Calculated maximum atomic spin moment and gap between filled and empty levels of point defects in crystals that contain oxygen

Using VASP 6.6.1 at the HSE06 level, we obtain the maximum atomic spin moment and gap between filled and empty levels of 12 point defects in crystals that contain oxygen, listed in the table. We first relax all structures with PBE and then run the calculations on them.

\begin{tabular}{lrrrr}
\hline
crystal & crystal structure & defect & max. spin moment of an atom (μB) & gap between filled and empty levels (eV) \\
\hline
YScB2O6 & R-3 & Y vacancy, cell of 39 atoms & 0.34 & 0.000 \\
Li16Nb2N8O & R-3 & Li vacancy (next to 6 Li and 4 N), cell of 26 atoms & 0.21 & 0.000 \\
GeO2 & P4\_2/mnm & Ge vacancy, −2\% biaxial strain in the (001) plane, cell of 23 atoms & 0.54 & 0.000 \\
Pt3PO4F3 & R3 & 12.5\% N & 0.20 & 0.000 \\
YNbSi2O8 & I-4m2 & 25\% Ga & 0.13 & 0.000 \\
Si2SnO6 & C2 & Ga-doped, cell of 36 atoms & 0.17 & 0.000 \\
Ga2CdO4 & spinel & Cd vacancy, cell of 27 atoms & 0.45 & 1.343 \\
NbVO5 & Cc & 10\% N & 0.56 & 1.442 \\
TiGeO4 & Cmmm & Ge vacancy, cell of 23 atoms & 0.94 & 1.494 \\
Ba4Ti2PtO10 & Cmce & Li interstitial, cell of 35 atoms & 0.57 & 2.096 \\
LiCrO2 & C2/m & O vacancy, cell of 31 atoms & 3.19 & 2.752 \\
La2O3 & P-3m1 & Ce-doped, cell of 30 atoms & 0.97 & 2.769 \\
\hline
\end{tabular}

In most cases a larger maximum atomic spin moment comes with a larger gap between filled and empty levels. The Ge vacancy in GeO2 departs from this tendency. Its maximum atomic spin moment is larger than that of the Cd vacancy in Ga2CdO4 (0.54 μB against 0.45 μB), but its gap between filled and empty levels is smaller (0.000 eV against 1.343 eV). The maximum atomic spin moment is largest for the O vacancy in LiCrO2, at 3.19 μB, and smallest for YNbSi2O8 with 25% Ga, at 0.13 μB.